For 8 crystals that contain gallium, the band gaps given here come from revPBE calculations run in FLEUR MaX-R8.1. Before these calculations, all structures had been relaxed with PBEsol. Unlike the other columns, the mean atomic mass follows directly from the formula.

| crystal | structure | mean atomic mass (u) | band gap (eV) |
|---|---|---|---|
| GaInSb2 | R3m | 107.0 | 0.00 |
| GaAs | zinc blende | 72.3 | 0.58 |
| SrGaSnH | P3m1 | 69.3 | 0.51 |
| SrGaGeH | P3m1 | 57.7 | 0.54 |
| SrGaSiH | P3m1 | 46.6 | 0.42 |
| YGaO3 | R-3c | 41.3 | 4.22 |
| Sc4GaInN6 | Pm | 37.4 | 1.10 |
| AlGaB2N4 | P3m1 | 21.8 | 3.62 |

The band gap ranges from 0.00 eV for GaInSb2 to 4.22 eV for YGaO3. A higher mean atomic mass generally goes with a smaller band gap across these crystals. The tendency does not hold for GaAs and SrGaSiH. With a higher mean atomic mass (72.3 u against 46.6 u), GaAs still has a larger band gap (0.58 eV against 0.42 eV). For the 3 crystals that contain hydrogen, the mean band gap comes to 0.49 eV, while the other crystals give 1.90 eV.